### Calculated Fermi velocities of crystals of two elements

The table lists the Fermi velocities of 7 crystals of two elements, as calculated with LDA in CP2K. The calculations were done on structures that had previously been relaxed with PBE. The mean atomic mass column is obtained from the formula alone, not from the calculations.

| crystal | mean Fermi velocity (×10⁵ m/s) | mean atomic mass (u) |
|---|---|---|
| VN (WC type) | 2.4 | 32 |
| FeSi (P6_3/mmc) | 2.8 | 42 |
| CrSe (zinc blende) | 4.1 | 65 |
| CrAs (NiAs type) | 4.4 | 63 |
| CoMo2 (fluorite) | 3.2 | 84 |
| V3Ga (Cmmm) | 2.8 | 56 |
| MoP (WC type) | 6.1 | 63 |

For MoP, a Fermi velocity of 6.1 ×10⁵ m/s is calculated, which is the highest in the table. The lowest Fermi velocity is that of VN, 2.4 ×10⁵ m/s. Crystals with a higher Fermi velocity tend to have a higher mean atomic mass as well. MoP and CoMo2 go against this. Although the Fermi velocity of MoP (6.1 ×10⁵ m/s) is higher than that of CoMo2 (3.2 ×10⁵ m/s), a lower mean atomic mass is obtained for MoP: 63 u against 84 u.